## Calculated values of distance to the site's neighbours and substitution energy: point defects in crystals that contain titanium

The following values of distance to the site's neighbours and substitution energy for 15 point defects in crystals that contain titanium are calculated, not measured. The calculations used PBEsol as implemented in the unnamed plane-wave code.

| crystal | crystal structure | defect | mean distance to neighbours (Å) | substitution energy (eV) |
|---|---|---|---|---|
| La2Ti2O7 | Cmc2_1 | Fe-doped, cell of 44 atoms | 1.909 | 6.2 |
| Ti2FeCuO6 | R3 | Ga-doped, cell of 40 atoms | 2.012 | 4.4 |
| Sr3Ti2O7 | I4/mmm | Zr-doped, cell of 48 atoms | 2.041 | 0.0 |
| TiS2 | I4_1/amd | Sb-doped, cell of 24 atoms | 2.564 | 3.7 |
| TiNbRu2 | P4/mmm | Mn-doped, cell of 32 atoms | 2.616 | 0.1 |
| HfTiSe2S2 | – | Cl-doped, sheet, cell of 36 atoms | 2.629 | -0.6 |
| TiTa4Mo5 | P4/mmm | V-doped, cell of 40 atoms | 2.702 | 0.0 |
| Ti2Cu | I4/mmm | Ni-doped, cell of 27 atoms | 2.733 | -0.5 |
| TiSiGe | F222 | Ga-doped, cell of 36 atoms | 2.735 | 0.4 |
| Ti3MoSi4 | Pmmm | Nb-doped, −1.5% biaxial strain in the (010) plane, cell of 32 atoms | 2.758 | -0.4 |
| Ti2Al2RhIrRu2 | I4mm | Co-doped, cell of 32 atoms | 2.766 | 1.0 |
| TiV3Al2C2 | P3m1 | Cd-doped, cell of 32 atoms | 2.853 | 1.0 |
| TiAg | P4/nmm | Ta-doped, cell of 32 atoms | 2.859 | 0.5 |
| TiSi2 | Fddd | Bi-doped, cell of 36 atoms | 2.898 | 5.8 |
| Ti6Ni16Ge7 | Fm-3m | Mn-doped, cell of 29 atoms | 2.905 | 1.7 |

Knowing the distance to the site's neighbours of a crystal in this set gives little indication of its substitution energy. The distance to the site's neighbours ranges from 1.909 Å for Fe-doped La2Ti2O7 to 2.905 Å for Mn-doped Ti6Ni16Ge7. The distance to the site's neighbours of Ga-doped Ti2FeCuO6, 2.012 Å, is close to that of Zr-doped Sr3Ti2O7, 2.041 Å. Their substitution energy, however, is quite different, at 4.4 eV and 0.0 eV. Averaged over the 3 crystals that contain oxygen, the distance to the site's neighbours is 1.987 Å, compared with 2.752 Å for the others.

These are neutral defects, with energies calculated for atoms exchanged with the pure elements.